**Distance to the site's neighbours and substitution energy across titanium-doped crystals**

Below are 13 titanium-doped crystals. The distance to the site's neighbours and substitution energy shown for them are SevenNet-0 results from SevenNet.

```
crystal    crystal structure                                                              defect  mean distance to neighbours (Å)  substitution energy (eV)
GaInSbAs                 R3m                                          Ti-doped, cell of 28 atoms                           2.5457                    −0.181
NbCr2            cubic Laves                                          Ti-doped, cell of 24 atoms                           2.5487                     0.461
Ni8Si3Ge                  Pm                                          Ti-doped, cell of 24 atoms                           2.6215                    −0.387
HfSe2                      –                                   Ti-doped, sheet, cell of 36 atoms                           2.6122                     0.762
VAlC2                   P3m1  Ti-doped, +2% biaxial strain in the (0001) plane, cell of 32 atoms                           2.1051                    −0.761
CdSiP2                 I-42d                                          Ti-doped, cell of 40 atoms                           2.4186                    −0.905
Ta3Ru5B2              P4/mbm                                          Ti-doped, cell of 40 atoms                           2.6201                    −0.999
NbN                  WC type                                          Ti-doped, cell of 36 atoms                           2.1972                    −1.195
YInN2                   Imm2                                          Ti-doped, cell of 32 atoms                           2.2328                     1.010
ZrHfSi2O8              I-4m2                                          Ti-doped, cell of 36 atoms                           1.7924                     0.130
WMo2               CdI2 type                                          Ti-doped, cell of 27 atoms                           2.7725                    −0.637
MgTe                wurtzite                                          Ti-doped, cell of 48 atoms                           2.7113                     1.351
VCoNiSi3                 R3m                                          Ti-doped, cell of 24 atoms                           2.4061                    −1.135
```

Ti-doped WMo2 has the largest distance to the site's neighbours here, 2.7725 Å. Ti-doped ZrHfSi2O8 has the smallest, 1.7924 Å. Does the distance to the site's neighbours follow the substitution energy? In this table, not in any clear way. These are neutral defects. Their energies count atoms as exchanged with the pure elements.